## Computed formation energy, mean nearest-neighbour distance and density of states near the Fermi level for crystals that contain indium

This table gives calculated formation energy, mean nearest-neighbour distance and density of states near the Fermi level for 10 crystals that contain indium. The calculations used LDA and were run in SIESTA 5.4.2.

```
crystal	structure	formation energy (eV/atom)	mean nearest-neighbour distance (Å)	DOS within 0.2 eV of the Fermi level (states/eV per atom)
InNiPt2	C2/m	-0.189	2.658	0.73
In2AuBi2	I4mm	0.021	3.114	0.51
InTlPt	half-Heusler	-0.220	2.784	0.44
Al2In	I4/mmm	0.118	2.858	0.43
LiIn7	P-6m2	-0.052	3.111	0.40
Al2GaInSe6	P-3m1	-0.579	2.518	0.37
InAgAuPd3	P3m1	-0.307	2.708	0.35
InAg6Pb	P4/mmm	0.019	2.906	0.28
GaIn2SbN2	P3m1	-0.258	2.158	0.23
In3AsPN	P3m1	-0.074	2.369	0.11
```

Crystals with a higher formation energy generally have a larger mean nearest-neighbour distance as well. Against this tendency, the mean nearest-neighbour distance of In3AsPN is smaller than that of InAgAuPd3, 2.369 Å as opposed to 2.708 Å, even though In3AsPN has the higher formation energy of the two (−0.074 eV/atom as opposed to −0.307 eV/atom). Among these crystals, In2AuBi2 shows the largest mean nearest-neighbour distance (3.114 Å), while GaIn2SbN2 shows the smallest (2.158 Å).